## Summary of Debye temperature, maximum zone-centre phonon frequency without LO shift, Poisson's ratio and bulk modulus for crystals of the NiAs type

We calculated the Debye temperature, maximum zone-centre phonon frequency without LO shift, Poisson's ratio and bulk modulus of 11 crystals of the NiAs type with r2SCAN, using the unnamed plane-wave code, and the results are given below.

```
crystal  elastic Debye temperature (K)  max. phonon at Γ, no LO shift (cm⁻¹)  Poisson's ratio  bulk modulus (GPa)
MoP                                621                                   458            0.223               226.2
ZrTe                               320                                   190            0.252                99.0
ZrSe                               388                                   219            0.257               124.0
ScTe                               291                                   207            0.265                67.2
MgTe                               251                                   307            0.293                50.2
NiSb                               333                                   258            0.297               124.3
BaO                                267                                   432            0.324                74.5
RhPb                               221                                   179            0.352               124.0
AuSn                               167                                   155            0.378                85.9
InSn                               139                                   123            0.390                45.4
NiS                                242                                   295            0.446               146.0
```

For Poisson's ratio, the extremes were NiS at 0.446 and MoP at 0.223. As a tendency, crystals with a higher Poisson's ratio showed a lower Debye temperature. This did not hold for NiSb and ScTe. NiSb had a higher Poisson's ratio (0.297, against 0.265 for ScTe), and yet its Debye temperature was higher: 333 K against 291 K. Another pair that did not follow the tendency was NiS and AuSn. NiS had the higher Poisson's ratio (0.446 versus 0.378), but its Debye temperature was higher, at 242 K against 167 K. Averaged over the 3 crystals that contain tellurium, the Poisson's ratio was 0.270, compared with 0.333 for the others.